The table below lists the density of states near the Fermi level and work function of 9 films that contain nickel, all calculated with r2SCAN in VASP. Before these calculations, the structures were relaxed with PBEsol, a different method.

| crystal | crystal structure | film | DOS within 0.2 eV of the Fermi level (states/eV per atom) | work function (eV) |
|---|---|---|---|---|
| NiSi(001) | – | 11 Å, Ni at the surface | 0.36 | 4.46 |
| YNiSi3(100) | Cmmm | 7.8 Å | 0.42 | 4.31 |
| NiRhAs(100) | P4/nmm | 7.1 Å | 0.57 | 4.82 |
| LaNi2SiGe(110) | I4mm | 8.2 Å | 0.64 | 3.83 |
| FeNi(110) | P4/mmm | 8.7 Å | 0.74 | 4.57 |
| ZrNi(001) | Cmcm | 8.0 Å | 0.82 | 3.93 |
| TlNi2S2(100) | I4/mmm | 7.4 Å | 0.93 | 4.65 |
| NiCu(11-20) | R-3m | 8.7 Å | 1.04 | 4.47 |
| Zr2Ni(101) | I4/mcm | 8.0 Å | 1.10 | 3.49 |

Of all the crystals in the table, Zr2Ni(101) has the highest density of states near the Fermi level, 1.10 states/eV per atom, and NiSi(001) the lowest, 0.36 states/eV per atom. No clear connection between the density of states near the Fermi level and the work function can be read from these values. The 3 crystals that contain silicon have a mean density of states near the Fermi level of 0.47 states/eV per atom, while the others average 0.87 states/eV per atom.